Calculations with PBE in the unnamed plane-wave code gave the surface energy, electron affinity, band gap and ionisation energy of 10 films that contain hafnium. These values are collected in the table.

```
crystal         crystal structure    film  surface energy (J/m²)  electron affinity (eV)  band gap (eV)  ionisation energy (eV)
HfO2(001)                  P2_1/c  10.6 Å                   1.31                   2.857          4.279                   7.136
Sr2HfRuO6(100)               I4/m   5.7 Å                   1.08                   3.852          0.194                   4.046
HfPtSe2S2(110)               Imm2   5.3 Å                   0.45                   5.269          0.271                   5.540
HfSe2(001)                 P2_1/c   9.9 Å                   0.56                   4.308          1.007                   5.315
HfGeO4(001)                I4_1/a   5.3 Å                   0.86                   4.111          3.233                   7.345
HfTiO4(001)                  P2/c  10.2 Å                   1.18                   3.946          2.825                   6.772
HfWO4(100)                    P-1   5.0 Å                   1.68                   3.100          0.379                   3.479
Sr2ZrHfO6(100)               I4/m   8.7 Å                   1.11                   2.221          3.603                   5.824
ZrHfO4(100)                  P2_1  10.2 Å                   1.49                   3.721          3.508                   7.229
HfNbO4(010)                  Pmmn   7.2 Å                   0.65                   3.159          0.152                   3.311
```

For HfPtSe2S2(110), the electron affinity is 5.269 eV. No other crystal here reaches that. At the other end stands Sr2ZrHfO6(100), with 2.221 eV. The surface energy tends to fall as the electron affinity rises. It is mostly lower where the electron affinity is larger. HfTiO4(001) is an exception. Its electron affinity is larger than that of HfNbO4(010), 3.946 eV against 3.159 eV. Yet its surface energy is higher, 1.18 J/m² against 0.65 J/m².